This table covers 10 crystals of space group I4mm that contain oxygen. Its columns give the minimum optical phonon frequency, lattice parameter c and maximum zone-centre phonon frequency without LO shift, computed with PET-OMAD-S using UPET 0.3.1. Keep in mind that the mean atomic mass is not computed. It is fixed by the formula.

```json
[
  {"crystal": "CrMo2TeO12", "min. optical phonon at Γ (cm⁻¹)": -328.7, "c (Å)": 8.684, "max. phonon at Γ, no LO shift (cm⁻¹)": 1016, "mean atomic mass (u)": 35},
  {"crystal": "ReMo2TeO12", "min. optical phonon at Γ (cm⁻¹)": -268.4, "c (Å)": 8.015, "max. phonon at Γ, no LO shift (cm⁻¹)": 977, "mean atomic mass (u)": 44},
  {"crystal": "VWO5", "min. optical phonon at Γ (cm⁻¹)": -186.3, "c (Å)": 8.884, "max. phonon at Γ, no LO shift (cm⁻¹)": 965, "mean atomic mass (u)": 45},
  {"crystal": "TiWO5", "min. optical phonon at Γ (cm⁻¹)": -180.6, "c (Å)": 9.263, "max. phonon at Γ, no LO shift (cm⁻¹)": 1010, "mean atomic mass (u)": 45},
  {"crystal": "NbWO5", "min. optical phonon at Γ (cm⁻¹)": -174.3, "c (Å)": 9.303, "max. phonon at Γ, no LO shift (cm⁻¹)": 965, "mean atomic mass (u)": 51},
  {"crystal": "HfWO5", "min. optical phonon at Γ (cm⁻¹)": -167.7, "c (Å)": 9.634, "max. phonon at Γ, no LO shift (cm⁻¹)": 1019, "mean atomic mass (u)": 63},
  {"crystal": "ZrWO5", "min. optical phonon at Γ (cm⁻¹)": -161.8, "c (Å)": 9.707, "max. phonon at Γ, no LO shift (cm⁻¹)": 1003, "mean atomic mass (u)": 51},
  {"crystal": "Mo2TeSO12", "min. optical phonon at Γ (cm⁻¹)": -108.0, "c (Å)": 9.734, "max. phonon at Γ, no LO shift (cm⁻¹)": 1193, "mean atomic mass (u)": 34},
  {"crystal": "WMoO5", "min. optical phonon at Γ (cm⁻¹)": -97.3, "c (Å)": 8.910, "max. phonon at Γ, no LO shift (cm⁻¹)": 934, "mean atomic mass (u)": 51},
  {"crystal": "ScBiTeO2", "min. optical phonon at Γ (cm⁻¹)": 78.2, "c (Å)": 12.155, "max. phonon at Γ, no LO shift (cm⁻¹)": 466, "mean atomic mass (u)": 83}
]
```

The minimum optical phonon frequency and the lattice parameter c tend to move together. A higher minimum optical phonon frequency usually comes with a larger lattice parameter c. There can be exceptions. Compare WMoO5 with HfWO5. The minimum optical phonon frequency is -97.3 cm⁻¹ for WMoO5 and -167.7 cm⁻¹ for HfWO5. The lattice parameter c is 8.910 Å for WMoO5 and 9.634 Å for HfWO5. So here the trend breaks, since the lattice parameter c of WMoO5 is smaller.

Take this series: TiWO5 -180.6 cm⁻¹, ZrWO5 -161.8 cm⁻¹, HfWO5 -167.7 cm⁻¹. One element steps down its group. The minimum optical phonon frequency goes up at some steps and down at others. ScBiTeO2 has the highest minimum optical phonon frequency here, 78.2 cm⁻¹. CrMo2TeO12 has the lowest, -328.7 cm⁻¹. The table lists the phonon frequencies. Any negative value in it is really an imaginary frequency. Where one shows up, the structure is not stable in this form.